### Crystals of space group F-43m: mean nearest-neighbour distance, band gap and formation energy

The table lists the mean nearest-neighbour distance, band gap and formation energy of 10 crystals of space group F-43m, all calculated with LDA in GPAW 26.7.0.

| crystal | mean nearest-neighbour distance (Å) | band gap (eV) | formation energy (eV/atom) |
|---|---|---|---|
| TiCo4Mo | 2.42 | 0.0 | -0.20 |
| Fe2CoGe | 2.41 | 0.0 | -0.20 |
| TiAlIrW | 2.64 | 0.0 | -0.35 |
| NbMnAlCo | 2.53 | 0.0 | -0.38 |
| LiMgRhSn | 2.72 | 0.0 | -0.57 |
| SnSiO4 | 1.66 | 3.2 | -2.21 |
| BeWO4 | 1.63 | 4.9 | -2.61 |
| LaTiAlSnO6 | 2.05 | 1.9 | -3.10 |
| SrHfTiPbO6 | 2.12 | 2.6 | -3.15 |
| HfSiO4 | 1.67 | 4.7 | -3.23 |

On average, the band gap is 3.5 eV for the 5 crystals that contain oxygen and 0.0 eV for the rest. Crystals with a larger mean nearest-neighbour distance mostly have a smaller band gap. An exception is SrHfTiPbO6 against LaTiAlSnO6: SrHfTiPbO6 has the larger mean nearest-neighbour distance of the two (2.12 Å against 2.05 Å), yet its band gap of 2.6 eV is larger than that of LaTiAlSnO6 (1.9 eV).

Usually, LDA gives band gaps that are smaller than those measured.